The following 11 crystals that contain oxygen were calculated with rSCAN. The program was VASP. The table shows their band gap and effective hole mass. The crystal structures had been relaxed beforehand with r2SCAN. The column for mean atomic mass is taken from the formula alone, not from the calculations.

| crystal | structure | mean atomic mass (u) | band gap (eV) | hole mass (mₑ) |
|---|---|---|---|---|
| Ca8Bi3SbO2 | Amm2 | 79 | 1.1 | 0.2 |
| Si2SnPbO8 | Pm | 43 | 1.3 | 2.1 |
| SiGeP2O | P2_1 | 36 | 1.5 | 0.8 |
| BaHfAl2O6 | P4/mmm | 47 | 2.5 | 2.0 |
| Ba2SrHf2TiO9 | Cmmm | 61 | 2.9 | 1.5 |
| ScTaPb2O6 | Fm-3m | 74 | 3.1 | 0.5 |
| Si2GeSnO8 | Pm | 31 | 3.1 | 1.4 |
| ZnSi2SnO6 | C2/c | 34 | 3.6 | 3.1 |
| LuScTa2O8 | Cm | 59 | 4.1 | 7.8 |
| ScGaSiGeO7 | P1 | 30 | 4.6 | 3.0 |
| HfSi2CO8 | P3 | 31 | 5.4 | 2.5 |

On the whole, the effective hole mass is larger where the band gap is larger. This is a tendency, not a law. Not every pair follows this. ScTaPb2O6 has a band gap of 3.1 eV, and Si2SnPbO8 one of 1.3 eV. The effective hole mass of ScTaPb2O6 is smaller, however, at 0.5 mₑ compared with 2.1 mₑ. Of the crystals listed, 3 contain scandium. Their mean effective hole mass is 3.8 mₑ. The mean for the remainder is 1.7 mₑ. The effective hole mass spans a range from 0.2 mₑ for Ca8Bi3SbO2 to 7.8 mₑ for LuScTa2O8.